# Mean nearest-neighbour distance and density of crystals that contain zinc

The values of mean nearest-neighbour distance and density below were calculated, not measured. They cover 10 crystals that contain zinc and were obtained with PET-MAD-S 1.6+D3(BJ) in UPET 0.3.1. Unlike the other columns, the mean atomic mass follows from the formula and was not calculated.

```
crystal	mean nearest-neighbour distance (Å)	mean atomic mass (u)	density (g/cm³)
ZnCdH2F2 (Cmmm)	1.9148	36.30	5.264
Mg3Zn5O8 (Cm)	1.9598	32.99	4.695
Zn5Te3Se2 (R3m)	2.5244	86.76	5.612
MgZnI4 (P2/m)	2.8601	99.55	5.074
ZnCd2S3 (C2)	2.4079	64.40	4.675
MgZnO2 (Cmmm)	1.9366	30.42	4.149
ZnGaTlO4 (R3m)	1.9910	57.64	7.899
Zn3Si2GeN6 (P31m)	1.7907	34.08	5.308
Mg4ZnHgAs4 (P3m1)	2.6528	66.29	5.376
ZnIn2Se4 (I-42m)	2.4968	87.27	5.389
```

For the mean nearest-neighbour distance, Zn3Si2GeN6 marks the low end of the table and MgZnI4 the high end. On the whole, the mean nearest-neighbour distance follows the mean atomic mass upward. One exception involves ZnCdH2F2 and Mg3Zn5O8. Of the two, ZnCdH2F2 has the higher mean atomic mass, 36.30 u to 32.99 u. Its mean nearest-neighbour distance, at 1.9148 Å, is smaller than the 1.9598 Å of Mg3Zn5O8.